Table of minimum direct gap and density for crystals that contain silicon

The following minimum direct gap and density of 11 crystals that contain silicon were calculated with VASP 6.6.1 at the rev-vdW-DF2 level. Unlike the other columns, the mean atomic mass follows directly from the formula.

```
crystal    structure  minimum direct gap (eV)  density (g/cm³)  mean atomic mass (u)
SiCl3           C2/m                    4.889              2.0                    34
Si2H2O3          R-3                    6.225              2.0                    15
SiS2            Ibam                    2.884              2.1                    31
Ca3SiS          P3m1                    0.765              2.2                    36
SiO2           I-42d                    5.740              2.3                    20
MgSiF6        P4/mmm                    1.953              2.6                    21
SiBr4         P2_1/c                    3.859              3.5                    70
SiI4           P-43m                    1.502              4.1                   107
SiO2          rutile                    5.292              4.2                    20
SiSnTe2F2     Pmn2_1                    0.626              4.6                    73
SiGe5          I-4m2                    0.207              4.8                    65
```

Among these crystals, the largest minimum direct gap belongs to Si2H2O3 and the smallest minimum direct gap to SiGe5. As a rule, though not strictly, the minimum direct gap falls as the mean atomic mass rises in this table. SiI4 and SiGe5 go against this tendency: SiI4 has the higher mean atomic mass (107 u against 65 u), yet its minimum direct gap is larger (1.502 eV against 0.207 eV). Another counterexample comes from SiCl3, whose mean atomic mass (34 u) is higher than that of MgSiF6 (21 u). Its minimum direct gap, however, is larger, at 4.889 eV versus 1.953 eV for MgSiF6. The mean minimum direct gap is 5.752 eV for the 3 crystals that contain oxygen and 2.086 eV for all others.